### Calculated mean nearest-neighbour distance and density for crystals that contain copper

The table below lists 16 crystals that contain copper with their mean nearest-neighbour distance and density, all calculated with SevenNet-l3i5 in SevenNet.

\begin{tabular}{lrrr}
\hline
crystal & structure & mean nearest-neighbour distance (Å) & density (g/cm³) \\
\hline
La2CdCu2 & Cmmm & 2.852 & 7.01 \\
Cu5AgI6 & Pm & 2.644 & 5.64 \\
FeCu2GeS4 & I-42m & 2.295 & 4.26 \\
NiCu2Bi & Heusler & 2.716 & 10.62 \\
Cu5AuSn2 & Amm2 & 2.653 & 10.05 \\
NbAl5CuW & P4/mmm & 2.683 & 6.53 \\
SrCuP & P6\_3/mmc & 2.655 & 4.80 \\
ZnCuTe2 & Pmc2\_1 & 2.582 & 5.82 \\
CoCu2Sn & Heusler & 2.624 & 9.09 \\
GdAl3Cu & I4mm & 2.546 & 5.42 \\
Cu2GeSe3 & Imm2 & 2.416 & 5.43 \\
LaCu2 & P6/mmm & 2.720 & 7.10 \\
GaCuSe2 & P6\_3/mmc & 2.347 & 5.15 \\
AlCuAg2 & Pmm2 & 2.732 & 8.10 \\
CuAu2Sn3 & P-3m1 & 2.754 & 10.11 \\
CuO & P6\_3mc & 1.956 & 5.65 \\
\hline
\end{tabular}

NiCu2Bi has the highest density of the table, 10.62 g/cm³. At the other end is FeCu2GeS4, with 4.26 g/cm³. Crystals with a larger mean nearest-neighbour distance mostly have a higher density as well, although this is a tendency rather than a strict rule. Compare SrCuP with CuO. Although the mean nearest-neighbour distance of SrCuP (2.655 Å) is larger than that of CuO (1.956 Å), the density of SrCuP (4.80 g/cm³) is lower than that of CuO (5.65 g/cm³). The mean nearest-neighbour distance of Cu5AuSn2 (2.653 Å) is close to that of SrCuP (2.655 Å). Their density, however, is quite different, 10.05 g/cm³ for Cu5AuSn2 and 4.80 g/cm³ for SrCuP.